### Calculated effective electron mass, band gap and transverse speed of sound of crystals that contain zinc

In this table, 10 crystals that contain zinc appear with their effective electron mass, band gap and transverse speed of sound. None of the numbers were measured. All were calculated with PBEsol in GPAW.

| crystal | electron mass (mₑ) | band gap (eV) | transverse speed of sound (km/s) |
|---|---|---|---|
| ZnSiO3 (R32) | 0.32 | 3.2 | 4.09 |
| ZnSiO3 (R-3c) | 0.31 | 2.4 | 3.09 |
| Zn6TeS5 (P31m) | 0.16 | 1.7 | 2.63 |
| Zn4TeSeS2 (P-42m) | 0.13 | 1.1 | 2.43 |
| NaZnP (half-Heusler) | 0.06 | 0.6 | 2.39 |
| LiZnSb (half-Heusler) | 0.06 | 0.8 | 2.38 |
| ZnSe (zinc blende) | 0.09 | 1.2 | 2.32 |
| MgZn2Al3Sb3Te3 (Cm) | 0.10 | 1.4 | 2.25 |
| Zn4TeSe3 (Amm2) | 0.09 | 0.7 | 2.23 |
| Zn3TeSe2 (I-4m2) | 0.09 | 1.0 | 2.21 |

- On the whole, transverse speed of sound follows effective electron mass: where the effective electron mass is larger, the transverse speed of sound tends to be higher.
- For MgZn2Al3Sb3Te3 and NaZnP the tendency is reversed: effective electron mass 0.10 mₑ against 0.06 mₑ, transverse speed of sound 2.25 km/s against 2.39 km/s, so MgZn2Al3Sb3Te3 has the larger effective electron mass but the lower transverse speed of sound.
- With an effective electron mass of 0.09 mₑ against 0.06 mₑ for LiZnSb, Zn4TeSe3 has the larger effective electron mass of the two. Here too the tendency fails, since the transverse speed of sound of Zn4TeSe3 (2.23 km/s) is lower than that of LiZnSb (2.38 km/s).

Band gaps calculated with PBEsol are usually smaller than measured ones.